The table lists the minimum direct gaps of 9 crystals of space group Imm2 that contain arsenic, calculated with SCAN in VASP. The calculations used crystal structures that had been relaxed with PBE. The mean atomic mass is not a calculated result but follows directly from the chemical formula.

| crystal | minimum direct gap (eV) | mean atomic mass (u) |
|---|---|---|
| Al2GaAs2P | 1.9 | 51 |
| Al5AsP4 | 1.8 | 33 |
| Al2InAs2P | 1.7 | 58 |
| Ga5AsP4 | 1.5 | 55 |
| Al2InAs3 | 1.3 | 66 |
| AlGa2As2P | 1.2 | 58 |
| AlGa2As3 | 0.9 | 65 |
| In5AsP4 | 0.5 | 77 |
| AlGa2Sb2As | 0.1 | 81 |

Of the crystals in the table, Al2GaAs2P has the largest minimum direct gap (1.9 eV) and AlGa2Sb2As the smallest minimum direct gap (0.1 eV). A larger minimum direct gap is mostly accompanied by a lower mean atomic mass in this table. Al2GaAs2P and Al5AsP4 do not follow this trend. Al2GaAs2P has the larger minimum direct gap (1.9 eV against 1.8 eV), but its mean atomic mass is higher (51 u against 33 u).